## Films with (100) faces: calculated electron affinity, ionisation energy and band gap

For 9 films with (100) faces I computed electron affinity, ionisation energy and band gap at the optB88-vdW level in SIESTA 5.4.2. The table gives the values. For the structures, I used those obtained earlier by relaxation with PBEsol.

```
crystal,crystal structure,film,electron affinity (eV),ionisation energy (eV),band gap (eV)
Hf2N2O(100),C2/m,4.4 Å,3.3,4.8,1.540
GaIn2As3(100),I-4m2,8.4 Å,4.1,5.0,0.900
LiBiTeSe(100),Pmn2_1,8.9 Å,4.4,5.0,0.594
AlIn2As3(100),I-4m2,8.4 Å,3.9,5.1,1.137
GaIn4P5(100),Imm2,8.2 Å,4.0,5.3,1.305
MgZnHg3Te5(100),Imm2,4.5 Å,3.5,5.4,1.829
ZrO2(100),Pca2_1,7.9 Å,3.8,7.3,3.525
HfGeO4(100),Cmmm,13.1 Å,6.9,8.0,1.101
GeSnO4(100),P-42_1m,9.2 Å,6.6,8.1,1.516
```

I find the largest band gap for ZrO2(100) (3.525 eV) and the smallest for LiBiTeSe(100) (0.594 eV). The band gap and the electron affinity tend to move in opposite directions: a larger band gap usually comes with a smaller electron affinity.

ZrO2(100) and Hf2N2O(100) are an exception. ZrO2(100) has the larger band gap (3.525 eV against 1.540 eV). Yet its electron affinity is larger, at 3.8 eV against 3.3 eV. I separated the 4 crystals that contain oxygen from the rest. Their mean band gap is 1.921 eV, that of the rest 1.153 eV.